# Calculated density of states near the Fermi level and work function of sheets that contain tellurium

Below are the density of states near the Fermi level and work function of 8 sheets that contain tellurium. All values come from calculations with PBE in GPAW. Structures used here come from an earlier relaxation with PBE+D3(BJ).

| crystal | form | DOS within 0.2 eV of the Fermi level (states/eV per atom) | work function (eV) |
|---|---|---|---|
| FeTe | 3 layers | 0.65 | 4.19 |
| PtTe | single layer | 0.60 | 4.51 |
| TiSbTe2Se2 | single layer | 0.35 | 5.12 |
| In2Te3 | 2 layers | 0.34 | 5.18 |
| Zr2HfSnTe8 | 2 layers | 0.32 | 4.96 |
| ZrTe2 | parallel, Te over Zr | 0.32 | 4.79 |
| WMoTe4 | 2 layers | 0.23 | 4.41 |
| WTe2 | single layer | 0.17 | 4.36 |

Between the work function and the density of states near the Fermi level, no clear relation can be seen in these results.